# Arsenic vacancies in crystals that contain phosphorus: outward shift of the neighbours and defect formation energy

This page gathers outward shift of the neighbours and defect formation energy for 13 arsenic vacancies in crystals that contain phosphorus. None of these numbers are measured. They come from PBEsol calculations run in VASP 6.6.1.

<table>
<tr><th>crystal</th><th>crystal structure</th><th>defect</th><th>mean outward shift of neighbours (Å)</th><th>defect formation energy (eV)</th></tr>
<tr><td>In4As3P</td><td>R3m</td><td>As vacancy (site 1 of 3), cell of 31 atoms</td><td>-0.2</td><td>2.33</td></tr>
<tr><td>Ga2AsP</td><td>R3m</td><td>As vacancy, cell of 27 atoms</td><td>-0.3</td><td>3.05</td></tr>
<tr><td>ZrZn4As2P2</td><td>P4/mmm</td><td>As vacancy (4-fold site), cell of 35 atoms</td><td>0.2</td><td>2.87</td></tr>
<tr><td>GaIn3AsP3</td><td>R3m</td><td>As vacancy, cell of 31 atoms</td><td>-0.2</td><td>2.11</td></tr>
<tr><td>Al3InAs3P</td><td>Amm2</td><td>As vacancy (next to 3 Al and 1 In), cell of 31 atoms</td><td>-0.2</td><td>3.31</td></tr>
<tr><td>Ga2In2As3P</td><td>R3m</td><td>As vacancy (next to 4 Ga), cell of 31 atoms</td><td>-0.2</td><td>2.90</td></tr>
<tr><td>In3As2P</td><td>I-4m2</td><td>As vacancy, −1.5% biaxial strain in the (001) plane, cell of 29 atoms</td><td>-0.4</td><td>2.15</td></tr>
<tr><td>Be2Si2As3P</td><td>Pm</td><td>As vacancy (site 2 of 3), cell of 31 atoms</td><td>0.0</td><td>2.33</td></tr>
<tr><td>Ga3SbAsP</td><td>Imm2</td><td>As vacancy, cell of 29 atoms</td><td>-0.2</td><td>3.07</td></tr>
<tr><td>Ga2In3As4P</td><td>R3m</td><td>As vacancy (next to 3 Ga and 1 In), cell of 29 atoms</td><td>-0.2</td><td>2.86</td></tr>
<tr><td>Ga2InAsP2</td><td>Cm</td><td>As vacancy, cell of 35 atoms</td><td>-0.2</td><td>3.09</td></tr>
<tr><td>In2AsP</td><td>Pm</td><td>As vacancy (site 1 of 3), cell of 23 atoms</td><td>-0.2</td><td>2.29</td></tr>
<tr><td>AlGa2AsP2</td><td>P3m1</td><td>As vacancy, cell of 23 atoms</td><td>-0.2</td><td>2.99</td></tr>
</table>

Sorting by defect formation energy does not bring any clear order into outward shift of the neighbours for this set. We consider neutral defects only, with energies for atoms exchanged with the pure elements.